## Films that contain selenium: mean nearest-neighbour distance, band gap and surface energy

The table below lists mean nearest-neighbour distance, band gap and surface energy for 14 films that contain selenium, all calculated with PBEsol in Quantum ESPRESSO 7.5.

| crystal | crystal structure | film | mean nearest-neighbour distance (Å) | band gap (eV) | surface energy (J/m²) |
|---|---|---|---|---|---|
| Ti9Se2(010) | Pbam | 23.0 Å | 2.6252 | 0.0 | 1.59 |
| Sc2SeSO(11-20) | P6_3mc | 3.6 Å | 2.2269 | 1.9 | 0.73 |
| Pb4SeS3(11-20) | R-3m | 6.3 Å | 2.7834 | 0.0 | 0.63 |
| Sn3Se2S(10-10) | P-3m1 | 3.6 Å | 2.6461 | 0.0 | 0.52 |
| Bi2SeO2(101) | I4/mmm | 3.7 Å | 2.2824 | 1.7 | 0.43 |
| MgSe(11-20) | wurtzite | 4.2 Å | 2.5048 | 3.1 | 0.43 |
| In2CdSe4(101) | I-42m | 5.2 Å | 2.6016 | 1.3 | 0.35 |
| Zn2Cd3Se2S3(11-20) | R3m | 4.1 Å | 2.3557 | 2.2 | 0.34 |
| ZnCd2SeS2(100) | I-4m2 | 4.1 Å | 2.3703 | 1.9 | 0.34 |
| PdSe2(001) | Pa-3 | 6.2 Å | 2.4627 | 0.0 | 0.32 |
| ZnCdSe2(11-20) | P3m1 | 6.2 Å | 2.4490 | 1.9 | 0.32 |
| ZnCd4Se2S3(100) | Imm2 | 4.1 Å | 2.3998 | 2.1 | 0.32 |
| GePb4Te4Se(11-20) | R3m | 8.8 Å | 2.9023 | 0.8 | 0.30 |
| Sb4Te3Se3(110) | P-1 | 7.0 Å | 2.6911 | 0.7 | 0.29 |

Of the crystals listed, Ti9Se2(010) has the highest surface energy, 1.59 J/m², and Sb4Te3Se3(110) the lowest, 0.29 J/m². The band gap gives little guide to the surface energy here.